### Computed values of minimum direct gap, electron affinity and mean nearest-neighbour distance across films with (010) faces

Listed below are 13 films with (010) faces together with their minimum direct gap, electron affinity and mean nearest-neighbour distance. Each value is the result of a PBEsol calculation performed in VASP 6.6.1.

| crystal | crystal structure | film | minimum direct gap (eV) | electron affinity (eV) | mean nearest-neighbour distance (Å) |
|---|---|---|---|---|---|
| Al2GaAs3(010) | Imm2 | 6.0 Å | 0.7 | 4.96 | 2.4503 |
| Bi2Sb2Te3Se3(010) | C2/m | 8.4 Å | 0.7 | 4.14 | 2.7224 |
| Al2BAs3(010) | Imm2 | 11.4 Å | 0.7 | 4.11 | 2.2240 |
| Sr3P4(010) | Fdd2 | 12.9 Å | 0.9 | 2.40 | 2.5703 |
| Sb4Te3S3(010) | Cm | 8.2 Å | 1.0 | 4.10 | 2.5724 |
| BaPCl(010) | Cc | 4.7 Å | 1.2 | 2.58 | 2.5213 |
| Al3GaS6(010) | Cm | 5.4 Å | 1.7 | 4.18 | 2.2284 |
| La3B3S2O7(010) | – | 8 Å, S at the surface | 2.0 | 3.40 | 1.6332 |
| ZrHfSeO3(010) | – | 10 Å, Se at the surface | 2.2 | 4.57 | 2.1990 |
| Hf2In2O7(010) | C2/m | 13.5 Å | 2.7 | 4.41 | 1.9824 |
| Mg2Zn2Te3S(010) | Cm | 4.3 Å | 2.7 | 3.08 | 2.4408 |
| TaNbO5(010) | P2_1/m | 7.7 Å | 2.9 | 4.12 | 1.8680 |
| Y2HfGeO7(010) | Cm | 13.9 Å | 3.7 | 2.00 | 1.9058 |

Crystals with a larger mean nearest-neighbour distance tend to have a smaller minimum direct gap, although the relation is not strict. Not every pair follows the trend, however. BaPCl(010) has a larger mean nearest-neighbour distance than Al2BAs3(010), with 2.5213 Å compared with 2.2240 Å, but its minimum direct gap of 1.2 eV is larger than the 0.7 eV of Al2BAs3(010). Of the crystals in the table, Bi2Sb2Te3Se3(010) has the largest mean nearest-neighbour distance at 2.7224 Å, and La3B3S2O7(010) the smallest at 1.6332 Å. Al2BAs3(010) and ZrHfSeO3(010) have nearly the same mean nearest-neighbour distance (2.2240 Å and 2.1990 Å), yet their minimum direct gaps differ clearly, at 0.7 eV and 2.2 eV.